## Sheets that contain sulfur: electron affinity, band gap and ionisation energy

Below are calculated values of electron affinity, band gap and ionisation energy for 10 sheets that contain sulfur. The calculations used rSCAN in VASP 6.6.1. Structures were relaxed beforehand with PBE+D3(BJ).

| crystal | form | electron affinity (eV) | band gap (eV) | ionisation energy (eV) |
|---|---|---|---|---|
| MoS2 | turned 180°, S over S | 4.28 | 1.64 | 5.9 |
| ZrSnS4 | single layer | 6.33 | 0.58 | 6.9 |
| Bi4Te2Se3S | 2 layers | 4.86 | 0.62 | 5.5 |
| Zr2Hf3S10 | single layer | 5.30 | 1.44 | 6.7 |
| In2SeS | 2 layers | 4.67 | 1.60 | 6.3 |
| SnS2 | 2 layers | 5.35 | 1.74 | 7.1 |
| GaS | single layer | 3.76 | 2.86 | 6.6 |
| ZrS2 | turned 180°, S over S | 5.51 | 1.25 | 6.8 |
| PtSnS4 | 3 layers | 5.25 | 1.09 | 6.3 |
| WS2 | 3 layers | 4.13 | 1.26 | 5.4 |

Crystals with a higher ionisation energy mostly have a larger electron affinity as well. The tendency has exceptions. GaS and Bi4Te2Se3S do not fit the tendency. The ionisation energy is 6.6 eV for GaS and 5.5 eV for Bi4Te2Se3S. The electron affinity is 3.76 eV for GaS and 4.86 eV for Bi4Te2Se3S, so the electron affinity of GaS is smaller.

Split the table into the 3 crystals that contain zirconium and the rest. The mean electron affinity is 5.71 eV for the first group and 4.61 eV for the second. Of all entries, ZrSnS4 shows the largest electron affinity (6.33 eV). The smallest electron affinity belongs to GaS (3.76 eV).